**Computed volume per atom and density of crystals that contain molybdenum**

Calculations with CHGNet 0.3.0 in the chgnet package supplied the volume per atom and density of the 13 crystals that contain molybdenum shown in the table. The mean atomic mass is given by the composition alone and requires no calculation of the crystal.

| crystal | structure | volume per atom (Å³) | density (g/cm³) | mean atomic mass (u) |
|---|---|---|---|---|
| MoTeS | F-43m | 22.40 | 6.3 | 85 |
| CsScWMoO8 | P3m1 | 21.46 | 3.8 | 49 |
| Mo6SbS8 | R-3 | 18.92 | 5.6 | 64 |
| NaMoF6 | Fm-3m | 18.44 | 2.6 | 29 |
| Al4Ir2Ru2Mo | P3m1 | 17.36 | 8.4 | 88 |
| VMoO5 | I4mm | 17.31 | 3.1 | 32 |
| NbMo | Cmmm | 17.03 | 9.2 | 94 |
| Nb2MoO8 | Cmm2 | 14.66 | 4.2 | 37 |
| HfMoO5 | Pm | 14.16 | 5.9 | 51 |
| Ru11Mo | Pmm2 | 14.09 | 11.9 | 101 |
| Ti3MoSi8 | C222 | 14.00 | 4.6 | 39 |
| VMoO5 | Amm2 | 13.16 | 4.1 | 32 |
| Mg2TaMoO6 | R3 | 11.58 | 6.0 | 42 |

MoTeS shows the largest volume per atom in the table (22.40 Å³), while Mg2TaMoO6 shows the smallest volume per atom (11.58 Å³). Across the table, the mean atomic mass and the volume per atom vary without a recognizable connection.

Whether all of these crystals can be prepared is not shown by such calculations, and several exist only in theory.